**The minimum direct gaps of crystals that contain germanium**

The table below lists the minimum direct gaps of 7 crystals that contain germanium, which I calculated with TASK in GPAW 26.7.0. The geometries used here come from an earlier relaxation with r2SCAN, which is a different method. The mean atomic mass is taken from the formula, so it is not a calculated result like the rest of the table.

| crystal | structure | minimum direct gap (eV) | mean atomic mass (u) |
|---|---|---|---|
| Si3GeO8 | P2/m | 5.8 | 23.7 |
| ZrGeO4 | P4/nbm | 4.9 | 38.0 |
| Mg3ZnGe2O8 | R-3m | 4.2 | 29.4 |
| GeSe2 | I-42d | 2.8 | 76.9 |
| Be2GeSnSb4 | I-4 | 0.8 | 87.1 |
| MgHgGe2As4 | I-4 | 0.8 | 83.7 |
| Fe2Ge3 | P-4c2 | 0.4 | 65.9 |

The minimum direct gap ranges from 0.4 eV for Fe2Ge3 up to 5.8 eV for Si3GeO8. Where the minimum direct gap is larger, the mean atomic mass is mostly lower. I would point to Be2GeSnSb4 and Fe2Ge3 as a case that goes against this. Although Be2GeSnSb4 has the larger minimum direct gap (0.8 eV, compared with 0.4 eV), its mean atomic mass (87.1 u) is higher than that of Fe2Ge3 (65.9 u). If I average the minimum direct gap over the 3 crystals that contain oxygen, I get 5.0 eV. For the rest the mean is 1.2 eV.